This table gives calculated maximum gap near the Fermi level and maximum atomic spin moment of 10 point defects in crystals that contain germanium. The calculations were done with r2SCAN+rVV10 in VASP 6.6.1. The crystal structures had been relaxed with PBEsol before these calculations.

| crystal | crystal structure | defect | max. gap near the Fermi level (eV) | max. spin moment of an atom (μB) |
|---|---|---|---|---|
| GeNi2O4 | spinel | O vacancy, cell of 27 atoms | 0.81 | 1.656 |
| Ge2SiN4 | P2_1/m | Ge vacancy (site 2 of 2), cell of 27 atoms | 1.84 | 0.677 |
| GeSnO4 | Cmmm | Sn vacancy, cell of 23 atoms | 0.89 | 0.663 |
| GeSn3O8 | Pmmm | F interstitial, cell of 25 atoms | 1.71 | 0.645 |
| ZrHfGe2O8 | I-4 | N-doped, cell of 24 atoms | 2.43 | 0.570 |
| GeO2 | Pnnm | Ge vacancy, −1% biaxial strain in the (100) plane, cell of 23 atoms | 2.14 | 0.492 |
| MgGeN2 | Pna2_1 | C-doped, cell of 32 atoms | 1.75 | 0.367 |
| Mg2SiGeN4 | P2_1 | Ga-doped, cell of 32 atoms | 3.65 | 0.175 |
| Mg2SiGeO6 | R3 | Mg-on-Ge antisite, cell of 40 atoms | 5.24 | 0.167 |
| Si3Ge3N8 | P-6 | N vacancy (next to 3 Si), cell of 27 atoms | 2.31 | 0.106 |

No crystal in the table exceeds the maximum gap near the Fermi level of the Mg-on-Ge antisite in Mg2SiGeO6, 5.24 eV, and none falls below that of the O vacancy in GeNi2O4, 0.81 eV. Maximum gap near the Fermi level and maximum atomic spin moment mostly change in opposite directions, with larger maximum gaps near the Fermi level going along with smaller maximum atomic spin moments. The trend does not always hold. The Ge vacancy in Ge2SiN4 has a larger maximum gap near the Fermi level than the F interstitial in GeSn3O8 (1.84 eV against 1.71 eV), yet its maximum atomic spin moment is larger: 0.677 μB compared with 0.645 μB.